For 8 crystals that contain lead, the table gives Poisson's ratio, elastic constant C12 and Young's modulus. The values come from PET-OMat-S calculations that I run in UPET.

```
crystal	Poisson's ratio	C12 (GPa)	Young's modulus (GPa)
GaPb3 (Fm-3m)	0.4476	37.1	12
HfFe2PbO6 (R3)	0.3231	120.8	140
TlPb (R-3m)	0.3094	34.6	37
CoPb2 (I4/mcm)	0.2976	14.3	58
Ge3Pb (P-6m2)	0.2949	29.4	55
SnPb2Se3 (P-3m1)	0.2804	23.6	59
HfPbO3 (cubic perovskite)	0.2761	88.6	223
Nb2PbC (P6_3/mmc)	0.2696	73.7	181
```

On the whole, the Young's modulus falls as the Poisson's ratio rises: where the Poisson's ratio is higher, the Young's modulus tends to be lower. HfFe2PbO6 and Ge3Pb go against this: HfFe2PbO6 has the higher Poisson's ratio (0.3231 against 0.2949), yet its Young's modulus is higher, 140 GPa against 55 GPa. Compare SnPb2Se3 and HfPbO3. Their Poisson's ratio is nearly equal, 0.2804 against 0.2761, yet the Young's modulus is 59 GPa for the one and 223 GPa for the other. HfPbO3 has the highest Young's modulus in the table, 223 GPa, and GaPb3 the lowest, 12 GPa.